## Crystals of space group R-3m: calculated Fermi velocity and mean nearest-neighbour distance

Using SIESTA at the optB88-vdW level, I obtained the Fermi velocity and mean nearest-neighbour distance for 12 crystals of space group R-3m, as tabulated below.

| crystal | mean Fermi velocity (×10⁵ m/s) | mean nearest-neighbour distance (Å) |
|---|---|---|
| CoRu | 3.9 | 2.580 |
| LiTiS2 | 3.0 | 2.506 |
| Cd | 14.1 | 3.063 |
| NiRu | 3.5 | 2.593 |
| RhRu | 5.9 | 2.705 |
| TiSe2 | 3.2 | 2.587 |
| InAg | 11.7 | 3.017 |
| RuMoN2 | 4.0 | 2.166 |
| AuO2 | 2.3 | 2.147 |
| IrRu | 6.8 | 2.720 |
| NaTiS2 | 2.6 | 2.578 |
| TaS2 | 4.9 | 2.484 |

- Of all entries, Cd has the highest Fermi velocity (14.1 ×10⁵ m/s) and AuO2 the lowest (2.3 ×10⁵ m/s).
- Crystals with a higher Fermi velocity tend to have a larger mean nearest-neighbour distance as well.
- Compare TaS2 and TiSe2. The Fermi velocity of TaS2 is higher (4.9 ×10⁵ m/s against 3.2 ×10⁵ m/s), but its mean nearest-neighbour distance is smaller (2.484 Å against 2.587 Å), contrary to the tendency.
- I find another exception in RuMoN2 and NaTiS2. With 4.0 ×10⁵ m/s against 2.6 ×10⁵ m/s, RuMoN2 has the higher Fermi velocity, but its mean nearest-neighbour distance is smaller than that of NaTiS2, at 2.166 Å compared with 2.578 Å.
- The 3 crystals that contain titanium have a mean Fermi velocity of 2.9 ×10⁵ m/s, against 6.3 ×10⁵ m/s for the rest.